Record of volume per atom and density for crystals that contain vanadium

Below: volume per atom and density for 10 crystals that contain vanadium, as calculated with PBEsol in ABINIT.

```
crystal,structure,volume per atom (Å³),density (g/cm³)
Na2VO3,Cmc2_1,13.921,2.9
VAlO4,I4_1/a,9.819,4.0
VCu3S4,P-43m,18.823,4.1
Ti2VSi3,Amm2,13.684,4.7
CaTaVO6,F-43m,12.243,5.5
V5SiB2,I4/mcm,10.968,5.8
ZrV,CsCl type,18.257,6.5
VN,WC type,8.341,6.5
VAlFe2,Heusler,11.228,7.0
VRu,CsCl type,13.155,9.6
```

No clear relation between the volume per atom and the density was seen in this table. The density follows from the mean atomic mass and the volume per atom: divide the first, in u, by the second, in Å³, and multiply by 1.6605 to obtain g/cm³. Of the crystals in the table, VRu had the highest density (9.6 g/cm³) and Na2VO3 the lowest density (2.9 g/cm³). Mean density: 4.1 g/cm³ for the 3 crystals that contain oxygen, 6.3 g/cm³ for the others.